### Crystals of space group R3m: calculated volume per atom and density

Calculations with UPET 0.3.1 at the PET-OMat-S level yielded the volume per atom and density reported below for 9 crystals of space group R3m. The mean atomic mass given in the table follows from the composition alone and does not depend on the calculations.

| crystal | volume per atom (Å³) | mean atomic mass (u) | density (g/cm³) |
|---|---|---|---|
| Al2In3Sb5 | 33.90 | 101 | 4.9 |
| Cd3HgTe3Se | 34.85 | 125 | 6.0 |
| ZnSiAs2 | 22.60 | 61 | 4.5 |
| Li2Cd2SbN | 19.07 | 62 | 5.4 |
| In5Sb3P2 | 32.37 | 100 | 5.1 |
| Ti2Mo2C3 | 11.43 | 46 | 6.7 |
| Cd5Te4S | 34.20 | 110 | 5.4 |
| Si4PbC5 | 11.92 | 38 | 5.3 |
| MgSnO2 | 15.82 | 44 | 4.6 |

The volume per atom and the mean atomic mass tend to increase together, so that crystals whose volume per atom is larger mostly show a higher mean atomic mass. Not all pairs follow the trend. For ZnSiAs2, the volume per atom is larger than for Li2Cd2SbN (22.60 Å³ against 19.07 Å³), while the mean atomic mass of ZnSiAs2 (61 u) is lower than that of Li2Cd2SbN (62 u).